The following table holds the electron affinity, minimum direct gap and ionisation energy of 16 films with (11-20) faces that contain phosphorus. Each value was obtained from an HSE06@PBE calculation in GPAW. The structures used here come from an earlier relaxation with PBE.

| crystal | crystal structure | film | electron affinity (eV) | minimum direct gap (eV) | ionisation energy (eV) |
|---|---|---|---|---|---|
| AlGa2As2P(11-20) | P3m1 | 4.0 Å | 3.38 | 2.6 | 5.905 |
| AlB2SbP2(11-20) | P3m1 | 7.2 Å | 4.23 | 1.3 | 5.199 |
| Al2SbP(11-20) | R3m | 4.1 Å | 3.38 | 2.6 | 5.915 |
| Mg2PCl(11-20) | P3m1 | 4.0 Å | 3.04 | 3.0 | 5.616 |
| In3AsP2(11-20) | P3m1 | 8.5 Å | 3.88 | 1.6 | 5.497 |
| Al3InP4(11-20) | P3m1 | 9.9 Å | 3.64 | 2.4 | 5.953 |
| GaBP2(11-20) | P3m1 | 3.5 Å | 4.04 | 2.0 | 6.017 |
| GaInP2(11-20) | R3m | 6.1 Å | 4.50 | 1.4 | 5.706 |
| K4ZnP2(11-20) | R-3m | 14.1 Å | 2.16 | 1.1 | 3.211 |
| AlP(11-20) | wurtzite | 11.7 Å | 3.61 | 2.6 | 6.230 |
| BP(11-20) | wurtzite | 14.4 Å | 4.06 | 2.0 | 5.580 |
| Ga2PN(11-20) | – | 8 Å, N at the surface | 3.96 | 1.8 | 5.767 |
| GaP(11-20) | wurtzite | 9.7 Å | 3.64 | 2.6 | 5.907 |
| InBSbP(11-20) | P3m1 | 3.9 Å | 4.01 | 1.5 | 5.469 |
| Al2GaP3(11-20) | P3m1 | 3.9 Å | 3.45 | 3.0 | 6.383 |
| Ga3AsP2(11-20) | P3m1 | 5.9 Å | 4.62 | 1.4 | 5.704 |

The ionisation energy broadly follows the minimum direct gap. Compare Mg2PCl(11-20) with GaBP2(11-20). The minimum direct gap is 3.0 eV for Mg2PCl(11-20) and 2.0 eV for GaBP2(11-20). The ionisation energy, however, is 5.616 eV for Mg2PCl(11-20) and 6.017 eV for GaBP2(11-20), so it is lower for Mg2PCl(11-20). For the 6 crystals that contain aluminium, the mean minimum direct gap is 2.4 eV. It is 1.8 eV for all other crystals.